Calculated volume per atom, elastic constant C11 and elastic constant C12 of crystals of two elements

Listed here are volume per atom, elastic constant C11 and elastic constant C12 for 10 crystals of two elements. They were obtained from calculations with the unnamed code at the HISS level.

```
crystal     structure  volume per atom (Å³)  C11 (GPa)  C12 (GPa)
Zn2Si    antifluorite                  16.9        119      62.91
ScCo        CsCl type                  14.8        274      67.03
Na3P        ReO3 type                  41.1         43       0.72
Au3N        ReO3 type                  19.4        203      71.08
NbAu3          P4/mmm                  17.3        235     123.55
ScCu        CsCl type                  17.4        158      57.69
NiSi2        fluorite                  12.7        214     157.16
TaPd           P4/nmm                  16.2        317     218.46
In2Pd    antifluorite                  21.6        125      73.28
Ag3P        ReO3 type                  27.7        119       9.81
```

The elastic constant C11 and the volume per atom broadly move in opposite directions: a higher elastic constant C11 usually comes with a smaller volume per atom. The tendency does not hold for Au3N compared with Zn2Si. With a higher elastic constant C11 (203 GPa, against 119 GPa for Zn2Si), Au3N has a larger volume per atom, 19.4 Å³ against 16.9 Å³. The volume per atom ranges from 12.7 Å³ for NiSi2 to 41.1 Å³ for Na3P.